Calculated electron affinity, ionisation energy, band gap and mean nearest-neighbour distance of films that contain germanium

For each of 8 films that contain germanium, the electron affinity, ionisation energy, band gap and mean nearest-neighbour distance given in the table were obtained from PBE+D3 calculations carried out with CP2K 2026.2.

| crystal | crystal structure | film | electron affinity (eV) | ionisation energy (eV) | band gap (eV) | mean nearest-neighbour distance (Å) |
|---|---|---|---|---|---|---|
| Si2GeSnC2(11-20) | P3m1 | 3.5 Å | 3.981 | 4.5 | 0.532 | 1.93 |
| Ge2SnPb(11-20) | P3m1 | 4.5 Å | 4.329 | 4.8 | 0.435 | 2.70 |
| Si2Ge3C(100) | Imm2 | 3.6 Å | 4.539 | 4.8 | 0.238 | 2.12 |
| Ge3N4(0001) | P6_3/m | 7.7 Å | 5.262 | 5.9 | 0.616 | 1.82 |
| GeSnO4(010) | Cmmm | 10.0 Å | 6.508 | 7.2 | 0.654 | 1.96 |
| GeO2(001) | P4_12_12 | 7.2 Å | 5.846 | 7.9 | 2.078 | 1.73 |
| SiGeO4(010) | Pc | 10.2 Å | 4.674 | 8.0 | 3.307 | 1.65 |
| BaGeF6(11-20) | R-3m | 11.2 Å | 3.576 | 9.0 | 5.386 | 1.96 |

On the whole, a higher ionisation energy is accompanied by a larger band gap. An exception is Si2Ge3C(100). Its ionisation energy (4.8 eV) is higher than that of Si2GeSnC2(11-20) (4.5 eV), yet its band gap, 0.238 eV, is smaller than the 0.532 eV of Si2GeSnC2(11-20). Of the crystals in the table, 3 contain tin. Their band gap averages 0.540 eV, against 2.325 eV for the others.